Exercise: change in volume per atom and density of states near the Fermi level of point defects in crystals that contain tungsten

We consider 12 point defects in crystals that contain tungsten. For each of them, change in volume per atom and density of states near the Fermi level were calculated with PBE+D3(BJ), using VASP 6.6.1.

```
crystal    crystal structure                                                             defect  change in volume (%)  DOS within 0.4 eV of the Fermi level (states/eV per atom)
V2W2TeS7                P3m1                                                            4.76% P                -0.464                                                       0.46
NbWTeSe3                  Pm                                                            8.33% P                -0.519                                                       0.42
VWSe2S2                P-6m2                                         As-doped, cell of 24 atoms                -0.368                                                       0.38
WMoTe2S2                  Pm                                                             25% Sb                 1.351                                                       0.37
Ta2WMoSe8               Imm2                                                           12.5% Sb                 0.852                                                       0.35
NbWSe2S2               P-6m2                                          F-doped, cell of 24 atoms                -1.092                                                       0.34
NbWTe2Se2               P3m1                                          I-doped, cell of 24 atoms                 0.489                                                       0.33
TaWSe4                 P-6m2                                                           6.25% Bi                 2.209                                                       0.31
TaWS4                  P-6m2  V-doped, +1% biaxial strain in the (0001) plane, cell of 24 atoms                -0.486                                                       0.31
TaWSe2S2                P3m1                                                           12.5% Sb                 0.237                                                       0.30
NbWS4                  P-6m2                                         Cr-doped, cell of 24 atoms                -1.971                                                       0.30
ReWMo2S8                Imm2                                                            12.5% N                -3.132                                                       0.10
```

We look for a trend between the change in volume per atom and the density of states near the Fermi level. This table shows none. The mean density of states near the Fermi level depends on the group. It is 0.40 states/eV per atom for the 4 crystals that contain tellurium. It is 0.30 states/eV per atom for those that do not.